Using Quantum ESPRESSO with PBEsol, the formation energy, volume per atom and minimum optical phonon frequency were calculated for 9 crystals of space group F-43m, and the table below gives the values.

| crystal | formation energy (eV/atom) | volume per atom (Å³) | min. optical phonon at Γ (cm⁻¹) |
|---|---|---|---|
| CsRbNiF6 | −2.25 | 18.1 | 63.1 |
| LiAgPtSn | −0.44 | 16.3 | 127.7 |
| BaSrFeH6 | −0.55 | 12.1 | 117.2 |
| HgSO4 | −0.93 | 24.9 | −150.2 |
| MnInAgPd | −0.13 | 16.3 | 109.0 |
| CsLiNiF6 | −2.06 | 16.4 | −197.5 |
| CsKNiF6 | −2.23 | 17.4 | 66.8 |
| Be5Pd | −0.33 | 8.8 | 280.9 |
| CsNaNiF6 | −2.14 | 16.7 | −82.0 |

With 280.9 cm⁻¹, Be5Pd shows the highest minimum optical phonon frequency of the set, whereas CsLiNiF6, at −197.5 cm⁻¹, shows the lowest minimum optical phonon frequency. Where the minimum optical phonon frequency is higher, the volume per atom is mostly smaller.

Against this trend, CsRbNiF6 has a higher minimum optical phonon frequency than CsLiNiF6 (63.1 cm⁻¹ and −197.5 cm⁻¹), but a volume per atom that is larger, 18.1 Å³ as opposed to 16.4 Å³. Taken on their own, the 4 crystals that contain fluorine give a mean minimum optical phonon frequency of −37.4 cm⁻¹, against 96.9 cm⁻¹ for the rest. No single direction holds for the minimum optical phonon frequency along CsLiNiF6 −197.5 cm⁻¹, CsNaNiF6 −82.0 cm⁻¹, CsKNiF6 66.8 cm⁻¹, CsRbNiF6 63.1 cm⁻¹, although only one element changes down its group. Imaginary phonon frequencies appear in the table with a negative sign. Their presence indicates that the structure, as given, is not a stable form. Calculations of this kind do not show whether all of these crystals can be made, and some of them exist only on paper.